# Net spin moment per atom, density and volume per atom across crystals that contain tellurium

This table covers 7 crystals that contain tellurium. It shows net spin moment per atom, density and volume per atom. These were computed with PBE, using GPAW. Unlike the other columns, the mean atomic mass is not computed. The formula gives it.

| crystal | mean atomic mass (u) | net moment per atom (μB) | density (g/cm³) | volume per atom (Å³) |
|---|---|---|---|---|
| CoGe2TeO6 (Fm-3m) | 42.78 | 0.300 | 5.86 | 12.132 |
| CoPb2TeO6 (Fm-3m) | 69.69 | 0.301 | 8.83 | 13.112 |
| MnCrTe2 (P4/mmm) | 90.53 | 2.139 | 6.41 | 23.437 |
| Cr5Te8 (P-3m1) | 98.52 | 1.099 | 6.46 | 25.307 |
| VTe2 (CdI2 type) | 102.05 | 0.296 | 6.16 | 27.499 |
| MnZnTe2 (Cm) | 93.88 | 0.000 | 5.20 | 30.000 |
| Ga2CoTe4 (P-42m) | 101.25 | 0.000 | 5.56 | 30.241 |

The highest density in the table belongs to CoPb2TeO6. The lowest belongs to MnZnTe2. There is a tendency here. A larger net spin moment per atom mostly means a higher density. MnCrTe2 and CoPb2TeO6 are one exception. The net spin moment per atom of MnCrTe2 is larger (2.139 μB against 0.301 μB). But its density is lower (6.41 g/cm³ against 8.83 g/cm³). Compare CoGe2TeO6 and CoPb2TeO6. The net spin moment per atom is almost equal (0.300 μB, 0.301 μB). The density is not (5.86 g/cm³, 8.83 g/cm³).